The cohesive energy and band gap of 11 crystals that contain oxygen have been calculated with r2SCAN, using VASP 6.6.1. The results are collected in the following table.

```
crystal     structure  cohesive energy (eV/atom)  band gap (eV)
SrO         rock salt                      5.284            3.8
BeO          wurtzite                      6.291            8.5
BaO         NiAs type                      5.171            2.9
SrPbO2         P4/mmm                      4.588            0.5
SrO2           I4/mmm                      4.560            3.5
MgO          wurtzite                      5.130            4.2
Sr3PbO4         Pm-3m                      4.949            1.9
SiO2           rutile                      6.297            6.5
Al2O3          Cmc2_1                      6.348            5.0
SrO          P6_3/mmc                      5.198            3.0
K2O      antifluorite                      2.681            2.2
```

The highest cohesive energy in the table is found for Al2O3 (6.348 eV/atom), the lowest for K2O (2.681 eV/atom). Crystals with a higher cohesive energy tend to have a larger band gap as well. An exception is found in BaO and SrO2: the cohesive energy of BaO is higher (5.171 eV/atom against 4.560 eV/atom), yet its band gap is smaller (2.9 eV against 3.5 eV).